**Computed ionisation energy and minimum direct gap across films that contain arsenic**

Here we look at 8 films that contain arsenic. Their ionisation energy and minimum direct gap were calculated in VASP with PBE+D3(BJ), and the table below shows the results. Before these calculations, all structures were relaxed with a different method, PBE.

| crystal | crystal structure | film | ionisation energy (eV) | minimum direct gap (eV) |
|---|---|---|---|---|
| AlAs(10-10) | wurtzite | 7.0 Å | 5.39 | 1.70 |
| AlGa2SbAs2(11-20) | P3m1 | 4.2 Å | 5.20 | 1.55 |
| Ca4LiGaAs4(010) | Cm | 4.2 Å | 4.48 | 1.06 |
| Al2AsP(11-20) | R3m | 9.9 Å | 5.48 | 1.18 |
| InAs(110) | zinc blende | 6.5 Å | 4.90 | 0.84 |
| Al4InAs2P3(010) | Cm | 8.0 Å | 5.48 | 1.51 |
| Al2GaAs3(100) | Imm2 | 4.1 Å | 5.49 | 1.91 |
| Ga3SbAs2(010) | Imm2 | 18.8 Å | 4.56 | 0.34 |

On the whole, the ionisation energy rises along with the minimum direct gap: where the minimum direct gap is larger, the ionisation energy is usually higher too. You can see an exception in AlGa2SbAs2(11-20) and Al2AsP(11-20): AlGa2SbAs2(11-20) has the larger minimum direct gap of the two, 1.55 eV compared with 1.18 eV, and still its ionisation energy (5.20 eV) is lower than that of Al2AsP(11-20) (5.48 eV).

A mean ionisation energy of 5.41 eV is found for the 5 crystals that contain aluminium, against 4.65 eV for all the others. The ionisation energy is highest for Al2GaAs3(100), at 5.49 eV, and lowest for Ca4LiGaAs4(010), at 4.48 eV.